Listed below are the calculated defect formation energy and density of states near the Fermi level of 8 point defects in crystals that contain iron. All values come from PBEsol calculations carried out in VASP.

<table>
<tr><th>crystal</th><th>crystal structure</th><th>defect</th><th>defect formation energy (eV)</th><th>DOS within 0.4 eV of the Fermi level (states/eV per atom)</th></tr>
<tr><td>MgFe4GeO8</td><td>F-43m</td><td>O vacancy (next to 1 Ge), cell of 27 atoms</td><td>3.397</td><td>0.5</td></tr>
<tr><td>FeNiB2</td><td>P2_1/m</td><td>Fe vacancy, cell of 31 atoms</td><td>2.312</td><td>0.5</td></tr>
<tr><td>FeCoNi6</td><td>P4/mmm</td><td>Ni vacancy (next to 2 Co, 2 Fe and 8 Ni), cell of 31 atoms</td><td>1.817</td><td>1.2</td></tr>
<tr><td>Fe2MoB4</td><td>Immm</td><td>B vacancy (5-fold site), cell of 34 atoms</td><td>0.927</td><td>0.6</td></tr>
<tr><td>InFe3O6</td><td>R3</td><td>Fe-on-In antisite, cell of 40 atoms</td><td>0.763</td><td>0.7</td></tr>
<tr><td>FeSiAs</td><td>half-Heusler</td><td>As-on-Si antisite, cell of 24 atoms</td><td>0.341</td><td>0.6</td></tr>
<tr><td>FeCo</td><td>Cmmm</td><td>Fe-on-Co antisite, cell of 32 atoms</td><td>-0.165</td><td>0.9</td></tr>
<tr><td>Fe3Ni</td><td>Cu3Au type</td><td>O interstitial, cell of 33 atoms</td><td>-0.507</td><td>1.4</td></tr>
</table>

The table shows a tendency for the density of states near the Fermi level to be lower in crystals whose defect formation energy is higher. One exception concerns the Ni vacancy in FeCoNi6 and the As-on-Si antisite in FeSiAs. The defect formation energy is higher for the Ni vacancy in FeCoNi6 (1.817 eV) than for the As-on-Si antisite in FeSiAs (0.341 eV), while the density of states near the Fermi level of the Ni vacancy in FeCoNi6, at 1.2 states/eV per atom, is higher than that of the As-on-Si antisite in FeSiAs, at 0.6 states/eV per atom. Averaged over the 3 crystals that contain nickel, the density of states near the Fermi level is 1.0 states/eV per atom. For the remaining crystals the mean is 0.7 states/eV per atom. The energies listed are those of neutral defects, with the pure elements as the reservoir for exchanged atoms.